For 12 selenium-doped crystals, distance to the site's neighbours, change in volume per atom and maximum gap near the Fermi level were calculated with PBEsol using VASP. The results are given below.

```
crystal,crystal structure,defect,mean distance to neighbours (Å),change in volume (%),max. gap near the Fermi level (eV)
SiO2,P6_322,"Se-doped, cell of 36 atoms",1.890,0.4,3.71
Li3TaO4,C2/c,"Se-doped, cell of 32 atoms",2.401,9.1,2.60
AlP,Imm2,"Se-doped, −1% biaxial strain in the (110) plane, cell of 32 atoms",2.522,0.4,1.18
AlAs,wurtzite,"Se-doped, cell of 36 atoms",2.543,0.2,1.45
CaWO4,I4_1/a,"Se-doped, cell of 24 atoms",2.333,7.9,2.43
TaNO,P2_1/c,"Se-doped, cell of 24 atoms",2.424,6.6,1.45
Li3NbS4,P-43m,"Se-doped, cell of 32 atoms",2.575,0.6,2.72
GaN,wurtzite,"Se-doped, cell of 36 atoms",2.348,5.3,1.51
AlGa2As3,P3m1,"Se-doped, cell of 24 atoms",2.558,1.0,0.66
BaMg2Bi2,P-3m1,"Se-doped, cell of 30 atoms",2.832,-1.2,0.45
CaBr2,Pnnm,"Se-doped, cell of 24 atoms",2.903,-0.7,3.20
MgTe,wurtzite,"Se-doped, cell of 36 atoms",2.610,-1.3,2.31
```

Crystals with a larger change in volume per atom tend to have a smaller distance to the site's neighbours. Se-doped TaNO and Se-doped SiO2 do not follow this tendency. Se-doped TaNO has the larger change in volume per atom (6.6 % against 0.4 %), but its distance to the site's neighbours is larger (2.424 Å against 1.890 Å). Of the crystals listed, 4 contain oxygen. Their mean distance to the site's neighbours is 2.262 Å, against 2.611 Å for the others. Of all entries, Se-doped CaBr2 shows the largest distance to the site's neighbours (2.903 Å) and Se-doped SiO2 the smallest (1.890 Å).